Calculated values of minimum direct gap and effective electron mass for crystals that contain magnesium

Using GPAW with GLLB-SC, the minimum direct gap and effective electron mass were calculated for 13 crystals that contain magnesium, and the table below presents them side by side. Before these calculations, the crystal structures had been relaxed with a different method, namely PBEsol. The mean atomic mass requires no calculation of the crystal at all, since it follows from the formula. It should be kept in mind that such calculations say nothing about whether every one of these crystals can be made. Some of them are known only on paper.

| crystal | minimum direct gap (eV) | mean atomic mass (u) | electron mass (mₑ) |
|---|---|---|---|
| Mg3ZnF8 (Pmmm) | 9.653 | 24 | 0.737 |
| Mg3Br4F2 (I4/mmm) | 6.779 | 48 | 0.444 |
| MgSnO3 (cubic perovskite) | 4.795 | 38 | 0.290 |
| Mg3Te2Se (Imm2) | 4.211 | 68 | 0.223 |
| MgZn2SeS2 (Imm2) | 3.767 | 50 | 0.212 |
| MgZnSnO4 (Imma) | 3.761 | 39 | 0.352 |
| Mg2PI (R-3m) | 3.151 | 52 | 0.316 |
| MgPbS2 (Pmmn) | 2.549 | 74 | 0.319 |
| MgHgS2 (P-4m2) | 2.435 | 72 | 0.209 |
| MgCd2Te2Se (P3m1) | 1.963 | 97 | 0.132 |
| MgHgS2 (P3m1) | 1.865 | 72 | 0.167 |
| MgHgSe2 (P-4m2) | 1.596 | 96 | 0.128 |
| MgGeN2 (P3m1) | 1.280 | 31 | 0.186 |

Crystals with a larger minimum direct gap tend to have a larger effective electron mass as well, although this is a tendency rather than a strict rule. Compare MgSnO3 with MgZnSnO4: MgSnO3 has the larger minimum direct gap, 4.795 eV against 3.761 eV, while its effective electron mass of 0.290 mₑ is smaller than the 0.352 mₑ of MgZnSnO4. Of all the crystals in the table, Mg3ZnF8 has the largest minimum direct gap, at 9.653 eV, whereas MgGeN2 has the smallest minimum direct gap, at 1.280 eV.